### Table of mean nearest-neighbour distance and work function for films with (001) faces

The table covers 11 films with (001) faces. Their mean nearest-neighbour distance and work function were not measured but calculated, using PBEsol as implemented in the unnamed plane-wave code.

```
crystal        crystal structure                     film  mean nearest-neighbour distance (Å)  work function (eV)
ZrVP(001)                   Pnma                   11.7 Å                                 2.48                 3.9
LiAlSi(001)               P4/nmm                   13.2 Å                                 2.62                 3.1
In5Ag2(001)                 C2/m                   21.3 Å                                 2.97                 4.0
TiC(001)                       –  13 Å, Ti at the surface                                 2.11                 4.6
NiGe(001)                      –   9 Å, Ge at the surface                                 2.33                 4.6
MgHg2(001)                     –  14 Å, Hg at the surface                                 2.91                 4.1
ZrHfSi2(001)                   –  12 Å, Zr at the surface                                 2.54                 3.2
CoNiSiGe(001)               P2_1                    9.1 Å                                 2.31                 4.5
PdGe(001)                   Pnma                    6.2 Å                                 2.48                 4.4
La2BC3(001)                    –   13 Å, B at the surface                                 1.76                 5.8
AuSn2(001)                  Pbca                    5.9 Å                                 2.67                 4.2
```

In most pairs of crystals, the one with the larger mean nearest-neighbour distance had the smaller work function. An example that did not follow was In5Ag2(001) against LiAlSi(001). The mean nearest-neighbour distance was 2.97 Å for In5Ag2(001) and 2.62 Å for LiAlSi(001), yet the work function of In5Ag2(001) (4.0 eV) was larger than that of LiAlSi(001) (3.1 eV). Likewise, MgHg2(001) had a larger mean nearest-neighbour distance than ZrHfSi2(001), 2.91 Å compared with 2.54 Å. Its work function, at 4.1 eV, was nevertheless larger than the 3.2 eV recorded for ZrHfSi2(001). In5Ag2(001) came out with the largest mean nearest-neighbour distance (2.97 Å), while La2BC3(001) had the smallest (1.76 Å).